## Point defects in crystals that contain chlorine: computed distance to the site's neighbours and maximum gap near the Fermi level

Below you find the distance to the site's neighbours and maximum gap near the Fermi level for 14 point defects in crystals that contain chlorine. The numbers are calculated values. We used r2SCAN+D3(BJ) in VASP.

```
crystal    crystal structure                      defect  mean distance to neighbours (Å)  max. gap near the Fermi level (eV)
ZrNCl                   R-3m  Br-doped, cell of 24 atoms                           3.0355                                 2.0
BiSCl                   Pnma                      25% Sb                           3.0117                                 1.1
AgBiSCl2                Cmcm  Ge-doped, cell of 30 atoms                           2.9855                                 1.4
ZnCd2Cl6               P-3m1                      25% Ga                           2.5905                                 2.2
Sn2AsPCl2                 Pm                       25% S                           2.5631                                 1.6
ScCl3                    R-3                    12.5% Zr                           2.5340                                 3.6
ZrCl4                   P2/c  Se-doped, cell of 30 atoms                           2.5172                                 1.6
MgZnCl4                P-4m2  Au-doped, cell of 24 atoms                           2.5143                                 3.0
SbI3Cl8                  P-1                    16.7% Se                           2.4828                                 0.5
CuBiSCl2                Cmcm                      25% Zn                           2.4217                                 0.7
BeCl2                   Ibam                       5% Te                           2.4165                                 3.9
Bi2BrClO2               P4mm  Hf-doped, cell of 24 atoms                           2.0770                                 3.0
AlClO                   Pmmn   N-doped, cell of 24 atoms                           1.9560                                 5.0
NbCl3O               P-42_1m                     12.5% N                           1.9136                                 1.4
```

There is no clear link between the distance to the site's neighbours and the maximum gap near the Fermi level here.